Here you will find 11 point defects in crystals that contain cobalt, each with its maximum atomic spin moment and density of states near the Fermi level as calculated in VASP at the r2SCAN level. The crystal structures were relaxed with PBEsol before these calculations.

| crystal | crystal structure | defect | max. spin moment of an atom (μB) | DOS within 0.4 eV of the Fermi level (states/eV per atom) |
|---|---|---|---|---|
| Al3CoNiIr | P4mm | Ni vacancy, cell of 23 atoms | 0.790 | 0.30 |
| Al4CoNiRh2 | P4/mmm | Al vacancy, cell of 31 atoms | 0.642 | 0.35 |
| Al4Co2NiIr | Pmm2 | Al vacancy (next to 2 Co, 4 Ir and 2 Ni), cell of 31 atoms | 0.715 | 0.35 |
| TiCo2Sn | Heusler | 25% Ni | 1.343 | 0.40 |
| In2CoAu2 | P3m1 | middle pair of Cu dopants, cell of 30 atoms | 1.829 | 0.44 |
| LaCo2P2 | I4/mmm | La vacancy, cell of 24 atoms | 0.527 | 0.62 |
| Co3W | P6_3/mmc | Zn-doped, cell of 24 atoms | 0.803 | 0.64 |
| MnGaCo2 | Heusler | Co vacancy, cell of 31 atoms | 3.272 | 0.76 |
| Co | fcc | Zr-doped, cell of 27 atoms | 1.914 | 0.78 |
| CoNiPt | P3m1 | Co-on-Pt antisite, cell of 27 atoms | 2.010 | 0.98 |
| TaCo4Mo | F-43m | Co-on-Mo antisite, cell of 24 atoms | 1.691 | 1.08 |

In general, where the maximum atomic spin moment is larger, the density of states near the Fermi level is higher too, with some exceptions. It does not hold for the Ni vacancy in Al3CoNiIr and the La vacancy in LaCo2P2. Here the crystal with the larger maximum atomic spin moment, the Ni vacancy in Al3CoNiIr (0.790 μB against 0.527 μB), is also the one whose density of states near the Fermi level is lower (0.30 states/eV per atom against 0.62 states/eV per atom). The Co vacancy in MnGaCo2 and the Co-on-Mo antisite in TaCo4Mo are a further exception. The Co vacancy in MnGaCo2 has the larger maximum atomic spin moment (3.272 μB against 1.691 μB), yet its density of states near the Fermi level is lower (0.76 states/eV per atom against 1.08 states/eV per atom). With a maximum atomic spin moment of 0.790 μB, the Ni vacancy in Al3CoNiIr is very close to Zn-doped Co3W at 0.803 μB. In density of states near the Fermi level, however, the two are well apart, at 0.30 states/eV per atom and 0.64 states/eV per atom. On average, the maximum atomic spin moment comes to 0.716 μB for the 3 crystals that contain aluminium and to 1.674 μB for the remaining ones. The maximum atomic spin moment ranges from 0.527 μB for the La vacancy in LaCo2P2 up to 3.272 μB for the Co vacancy in MnGaCo2.